### Data brief on crystals that contain aluminium: longitudinal speed of sound and transverse speed of sound

I ran PBE+D3 calculations in CP2K on 10 crystals that contain aluminium, and the table below collects their longitudinal speed of sound and transverse speed of sound.

\begin{tabular}{lrrr}
\hline
crystal & structure & longitudinal speed of sound (km/s) & transverse speed of sound (km/s) \\
\hline
GaAlN2 & P4/mmm & 9.186 & 5.7 \\
Al5GaAsPN4 & P3 & 7.881 & 4.5 \\
AlBAs2 & P-4m2 & 6.381 & 3.9 \\
AlInP2 & R3m & 5.800 & 3.2 \\
AlBSbAs & R3m & 5.704 & 3.4 \\
Al2SbAs & P-4m2 & 5.154 & 2.9 \\
AlIn2AsP2 & P3m1 & 4.976 & 2.7 \\
Al3InSb2As2 & Pmm2 & 4.706 & 2.7 \\
AlTlAsP & P3m1 & 4.188 & 2.3 \\
AlIn3SbAs3 & P3m1 & 4.040 & 2.2 \\
\hline
\end{tabular}

Of all entries, GaAlN2 shows the highest longitudinal speed of sound, 9.186 km/s. At the other end is AlIn3SbAs3, with 4.040 km/s. I see a tendency for a higher transverse speed of sound to go with a higher longitudinal speed of sound. It is not without exceptions. Compare AlBSbAs with AlInP2: AlBSbAs has the higher transverse speed of sound (3.4 km/s versus 3.2 km/s), but a longitudinal speed of sound (5.704 km/s) that is lower than that of AlInP2 (5.800 km/s). The crystals that contain indium, 4 in number, average 4.880 km/s in longitudinal speed of sound, while the rest average 6.416 km/s.